## Table of band gap, electron affinity and mean nearest-neighbour distance for films with (11-20) faces that contain phosphorus

Listed are 19 films with (11-20) faces that contain phosphorus with their band gap, electron affinity and mean nearest-neighbour distance, all calculated with PBEsol as implemented in GPAW.

```
crystal           crystal structure                    film  band gap (eV)  electron affinity (eV)  mean nearest-neighbour distance (Å)
Cd2PI(11-20)                   P3m1                   6.5 Å           1.56                    3.86                               2.5516
KZnP(11-20)                       –   8 Å, K at the surface           1.43                    2.42                               2.5412
Al5Sb3P2(11-20)                   –  11 Å, P at the surface           1.31                    4.08                               2.4761
In2AsP(11-20)                  P3m1                   8.4 Å           1.29                    3.97                               2.5402
MgGeAsP(11-20)                  R3m                   4.0 Å           1.26                    4.28                               2.3482
InP(11-20)                 wurtzite                   6.2 Å           1.20                    4.31                               2.5183
AlInP2(11-20)                  P3m1                   6.0 Å           1.10                    4.51                               2.3876
AlInSbP(11-20)                  R3m                   8.5 Å           0.99                    4.09                               2.4687
NaLi5P2(11-20)                 P3m1                   8.6 Å           0.99                    2.55                               2.5025
Ga2AsP(11-20)                   R3m                   8.0 Å           0.91                    4.19                               2.3630
Cd2PCl(11-20)                     –   9 Å, P at the surface           0.89                    4.47                               2.4841
Al2SbP(11-20)                   R3m                   8.2 Å           0.84                    4.33                               2.4266
SrZn2P2(11-20)                P-3m1                   6.1 Å           0.79                    3.13                               2.4963
BaSrPI(11-20)                   R3m                   6.9 Å           0.74                    2.35                               3.0408
Cd4BiPCl2(11-20)                  –  9 Å, Bi at the surface           0.66                    4.10                               2.5491
In2BiP(11-20)                   R3m                   8.8 Å           0.65                    3.90                               2.6310
AlTlAsP(11-20)                 P3m1                  10.3 Å           0.63                    4.35                               2.4514
AlGeP(11-20)                   P3m1                   7.8 Å           0.52                    4.63                               2.3610
KTiPBr(11-20)                   R3m                   3.8 Å           0.26                    2.84                               2.6217
```

The electron affinity of AlGeP(11-20), 4.63 eV, is the largest electron affinity listed, while that of BaSrPI(11-20), 2.35 eV, is the smallest electron affinity. Crystals with a larger mean nearest-neighbour distance mostly have a smaller electron affinity, though not without exception. The tendency does not hold for Cd2PCl(11-20) and Ga2AsP(11-20). With a larger mean nearest-neighbour distance (2.4841 Å against 2.3630 Å), Cd2PCl(11-20) still has a larger electron affinity (4.47 eV against 4.19 eV).